The following table holds 12 crystals that contain aluminium. For each of them the shear modulus, bulk modulus, formation energy and volume per atom were calculated with PET-MAD-S 1.6, and the program used was UPET.

```
crystal,shear modulus (GPa),bulk modulus (GPa),formation energy (eV/atom),volume per atom (Å³)
AlGaBiSb (Pmm2),25.7,46.6,-0.12,30.7
AlGa3Sb4 (P-4m2),27.5,49.3,-0.24,29.1
AlGa2InSbAs3 (Pm),33.0,59.1,-0.39,25.7
TiTaAl4 (Amm2),80.4,115.6,-0.39,15.7
Al2In6SbAsP6 (Cm),31.4,63.3,-0.40,25.6
Al4Sb2AsP (P-42m),34.3,60.2,-0.41,25.4
Al4In4SbAs3P4 (R3m),32.0,63.8,-0.46,25.1
AlGaInAs2P (Cc),37.3,65.7,-0.49,23.7
NbAlRu2 (P4/mmm),112.2,206.9,-0.63,14.7
Al4As3P (Cm),41.7,70.4,-0.64,22.3
Y6ScAlN8 (P2/m),103.3,159.2,-1.85,13.5
AlF3 (ReO3 type),76.8,129.2,-3.87,11.7
```

In most of the table, the volume per atom grows with the formation energy, so that a higher formation energy tends to come with a larger volume per atom. TiTaAl4 and Al4In4SbAs3P4 go against the tendency. Although the formation energy of TiTaAl4 is higher (−0.39 eV/atom versus −0.46 eV/atom), its volume per atom is smaller than that of Al4In4SbAs3P4 (15.7 Å³ versus 25.1 Å³). If we take the 6 crystals that contain antimony, their formation energy averages −0.34 eV/atom. For the rest of the table the average is −1.31 eV/atom. NbAlRu2 and Al4As3P have nearly the same formation energy, −0.63 eV/atom and −0.64 eV/atom, but clearly different volumes per atom: 14.7 Å³ and 22.3 Å³. The formation energy ranges from −3.87 eV/atom for AlF3 up to −0.12 eV/atom for AlGaBiSb.